Using SIESTA at the PBEsol level, we obtained the band gaps of 14 crystals of space group P2_1/c, as listed below. Unlike the other columns, the mean atomic mass is obtained from the formula rather than from the calculations.

| crystal | mean atomic mass (u) | band gap (eV) |
|---|---|---|
| PdBi | 157.7 | 0.00 |
| TaRuSe4 | 99.7 | 0.00 |
| TaSeN | 91.3 | 0.00 |
| Sb2Se5 | 91.2 | 0.53 |
| ZrSe2 | 83.1 | 0.29 |
| PdSeS | 72.5 | 0.00 |
| RbAlBr4 | 72.0 | 2.64 |
| TaRuS4 | 68.4 | 0.00 |
| TaRuO4 | 57.7 | 0.00 |
| CuP2 | 41.8 | 0.82 |
| ZrGeO4 | 38.0 | 2.28 |
| SnSiO4 | 35.1 | 1.61 |
| ZrSiO4 | 30.6 | 2.48 |
| RbHSO4 | 26.1 | 5.68 |

PdSeS and RbAlBr4 have nearly the same mean atomic mass (72.5 u and 72.0 u) but clearly different band gaps (0.00 eV and 2.64 eV). Crystals with a higher mean atomic mass tend to have a smaller band gap. Exceptions do occur. Sb2Se5 has a higher mean atomic mass than TaRuO4 (91.2 u against 57.7 u), yet its band gap is larger (0.53 eV against 0.00 eV). Of the crystals in the table, 5 contain oxygen. Their mean band gap is 2.41 eV, whereas that of the others is 0.48 eV.